Computed formation energy, minimum optical phonon frequency and Young's modulus for a set of crystals of space group Pm

Below are 15 crystals of space group Pm with their formation energy, minimum optical phonon frequency and Young's modulus. Every value comes from a PET-OMAD-S calculation in UPET.

| crystal | formation energy (eV/atom) | min. optical phonon at Γ (cm⁻¹) | Young's modulus (GPa) |
|---|---|---|---|
| Hf2TiIrSi4 | -0.672 | 70.53 | 157.4 |
| HfTi2WSi4 | -0.677 | 123.44 | 251.0 |
| Ti3VSi3Ge | -0.519 | 67.95 | 135.5 |
| Cu3PS4 | -0.224 | 53.86 | 68.3 |
| ZrHf3CN3 | -1.650 | 124.16 | 357.8 |
| AlGa3In4N8 | -0.376 | 76.28 | 183.6 |
| Ga5In3Sb8 | -0.089 | 27.45 | 59.2 |
| HfTi2MoSi8 | -0.565 | 119.01 | 212.2 |
| Ti3PtSi4 | -0.675 | 73.45 | 144.1 |
| ZrNb2RuSi4 | -0.685 | 127.11 | 223.8 |
| Pb3C | 0.678 | 12.39 | 14.2 |
| PdPt3Si3Ge | -0.659 | 32.75 | 164.3 |
| Si7GeC8 | -0.185 | 153.33 | 403.3 |
| AlCu2Ag | -0.035 | 48.81 | 87.8 |
| Nb2PtIrMo4 | -0.216 | 87.04 | 241.8 |

The Young's modulus and the minimum optical phonon frequency tend to rise together: a higher Young's modulus usually comes with a higher minimum optical phonon frequency. The tendency does not hold for PdPt3Si3Ge and Ti3VSi3Ge. The Young's modulus of PdPt3Si3Ge is higher (164.3 GPa against 135.5 GPa), but its minimum optical phonon frequency is lower (32.75 cm⁻¹ against 67.95 cm⁻¹). These results say nothing about whether each crystal can be made, and some of the crystals exist only on paper.